Below are 7 point defects in crystals that contain gold. For each, the table gives density of states near the Fermi level and distance to the site's neighbours as calculated with LDA in the unnamed plane-wave code.

\begin{tabular}{lrrrr}
\hline
crystal & crystal structure & defect & DOS within 0.4 eV of the Fermi level (states/eV per atom) & mean distance to neighbours (Å) \\
\hline
La2Mn3AuSi4 & P-4m2 & Zn-doped, cell of 30 atoms & 0.82 & 2.4307 \\
NiCu2Au & P2/m & 12.5\% Li & 0.59 & 2.5282 \\
AuSb2 & Pa-3 & Pt-doped, cell of 24 atoms & 0.40 & 2.6756 \\
Ni4AgAuSn4 & Pm & 25\% As & 0.40 & 2.3949 \\
Na2Au & I4/mcm & W-doped, cell of 24 atoms & 0.38 & 3.2940 \\
In2Au & antifluorite & Hg-doped, cell of 24 atoms & 0.31 & 2.8870 \\
Cd2AgAu & Heusler & 25\% Zn & 0.24 & 2.8142 \\
\hline
\end{tabular}

Density of states near the Fermi level ranges from 0.24 states/eV per atom for Cd2AgAu with 25% Zn to 0.82 states/eV per atom for Zn-doped La2Mn3AuSi4. Density of states near the Fermi level and distance to the site's neighbours tend to move in opposite directions. Where the density of states near the Fermi level is higher, the distance to the site's neighbours is mostly smaller. An example that breaks the trend is W-doped Na2Au, whose density of states near the Fermi level of 0.38 states/eV per atom is higher than the 0.24 states/eV per atom of Cd2AgAu with 25% Zn, but whose distance to the site's neighbours of 3.2940 Å is larger than the 2.8142 Å of Cd2AgAu with 25% Zn.